### Density of states near the Fermi level, density and mean nearest-neighbour distance across crystals that contain germanium

LDA calculations in CP2K gave the density of states near the Fermi level, density and mean nearest-neighbour distance listed here for 15 crystals that contain germanium.

```
crystal      structure  DOS within 0.2 eV of the Fermi level (states/eV per atom)  density (g/cm³)  mean nearest-neighbour distance (Å)
Ge3SnS4           Pmmm                                                      0.037            4.898                                2.662
Ge3Sn           P2_1/m                                                      0.099            5.707                                2.483
Si4GeC3           Pmm2                                                      0.115            3.498                                1.941
Si2GeSn           P3m1                                                      0.187            4.429                                2.429
ZnGePbS4           R3m                                                      0.322            5.096                                2.418
TiSiGe            Fdd2                                                      0.355            5.740                                2.547
MgTiGe2Te5        P3m1                                                      0.388            5.996                                2.775
CaGe2           I4/mmm                                                      0.420            4.916                                2.801
MoGeO4            Cmmm                                                      0.426            6.481                                1.880
Ti2SiGe           Pmma                                                      0.469            4.950                                2.553
CoGe              C2/m                                                      0.532            8.733                                2.343
Mo6Si2Ge         P-62m                                                      0.566            9.077                                2.532
Co2Ni2SiGe        P3m1                                                      0.722            8.847                                2.294
V2Ge2Te5         P-3m1                                                      0.821            6.657                                2.779
Mn3Ge       Cu3Au type                                                      1.093            8.780                                2.513
```

Mn3Ge tops the table in density of states near the Fermi level with 1.093 states/eV per atom, while Ge3SnS4 is at the bottom with 0.037 states/eV per atom. Density of states near the Fermi level and density mostly rise together: a higher density of states near the Fermi level usually means a higher density. Compare CaGe2 and Ge3Sn: the density of states near the Fermi level of CaGe2 is higher (0.420 states/eV per atom against 0.099 states/eV per atom), but its density is lower (4.916 g/cm³ against 5.707 g/cm³). Mean density of states near the Fermi level: 0.108 states/eV per atom for the 3 crystals that contain tin, 0.519 states/eV per atom for the others.